Listed are 11 crystals that contain carbon with their Young's modulus and elastic constant C44, as calculated with PET-OMat-S in UPET.

| crystal | structure | Young's modulus (GPa) | C44 (GPa) |
|---|---|---|---|
| Sc2Pd3Ru3C2 | P-4m2 | 140 | 23.55 |
| Ge2Sn3C | I-4m2 | 80 | 41.29 |
| Ti4ZnGaC2 | P-6m2 | 200 | 65.75 |
| Ta3Mo3Si2C4 | P3m1 | 331 | 173.88 |
| TiGeSnC | P3m1 | 72 | 25.65 |
| V2CdC2 | P4mm | 60 | 1.43 |
| Fe3SnC | Pm-3m | 294 | 107.82 |
| CsLu2AsC | P4mm | 37 | 5.88 |
| BaHfCCl | R3m | 99 | 26.03 |
| TiNb3CN3 | P4/mmm | 338 | 88.53 |
| ZrRuC | P-62m | 332 | 136.54 |

The elastic constant C44 broadly follows the Young's modulus: crystals whose Young's modulus is higher mostly have a higher elastic constant C44. Sc2Pd3Ru3C2 departs from this: its Young's modulus is higher than that of Ge2Sn3C (140 GPa against 80 GPa), yet its elastic constant C44 is lower (23.55 GPa against 41.29 GPa).